### Calculated density and Poisson's ratio of crystals of space group I4/mmm

For 15 crystals of space group I4/mmm, the density and Poisson's ratio were calculated with PBEsol, using the unnamed plane-wave code. The results are given in the following table.

```
crystal      density (g/cm³)  Poisson's ratio
Ba8Bi4H2O                6.4           0.2479
Cu5Ag3                   9.9           0.3524
Pb8Te4Se3S               8.2           0.2613
In                       7.5           0.4507
CsAgO                    5.4           0.3369
Sc2Al4FeGe2              4.4           0.2596
MgHf4ZnI2N6              9.2           0.2864
Pt5Rh3                  18.4           0.3320
Al2Pt                    9.2           0.3693
Co2NiPt5                17.7           0.3008
ReGe2                   12.5           0.2816
SnPb4Se5                 8.0           0.2630
Mn2Al                    6.8           0.2385
KLiO                     1.8           0.3491
Na                       1.1           0.3410
```

Within this set of crystals, the density and the Poisson's ratio showed no clear connection. The highest Poisson's ratio in the table was found for In (0.4507), the lowest for Mn2Al (0.2385).